### Crystals of three elements: linear thermal expansion coefficient at 300 K, Grüneisen parameter, longitudinal speed of sound and density

The table lists the linear thermal expansion coefficient at 300 K, Grüneisen parameter, longitudinal speed of sound and density of 6 crystals of three elements, calculated with PBEsol in VASP.

```
crystal           linear thermal expansion at 300 K (×10⁻⁶/K)  Grüneisen parameter at 300 K  longitudinal speed of sound (km/s)  density (g/cm³)
Cd3HgSe4 (P-43m)                                          3.5                          0.39                                 3.4             6.23
GaInSb2 (P3m1)                                            5.3                          0.57                                 3.7             5.63
Y2ZnHg (Heusler)                                         12.1                          1.45                                 3.8             7.87
In2SbP (R3m)                                              5.6                          0.66                                 4.0             5.32
Ga3InAs4 (P-43m)                                          6.1                          0.74                                 4.6             5.40
Y4SeS3 (Pm-3m)                                           11.9                          1.92                                 5.5             5.24
```

Where the longitudinal speed of sound is higher, the density is usually lower. Y2ZnHg has a higher longitudinal speed of sound than Cd3HgSe4 (3.8 km/s against 3.4 km/s). Its density is nevertheless higher: 7.87 g/cm³ against 6.23 g/cm³. Of the listed crystals, 3 contain indium. Their mean density is 5.45 g/cm³, against 6.45 g/cm³ for the remainder. Y2ZnHg has the highest density in the table (7.87 g/cm³), and Y4SeS3 has the lowest density (5.24 g/cm³).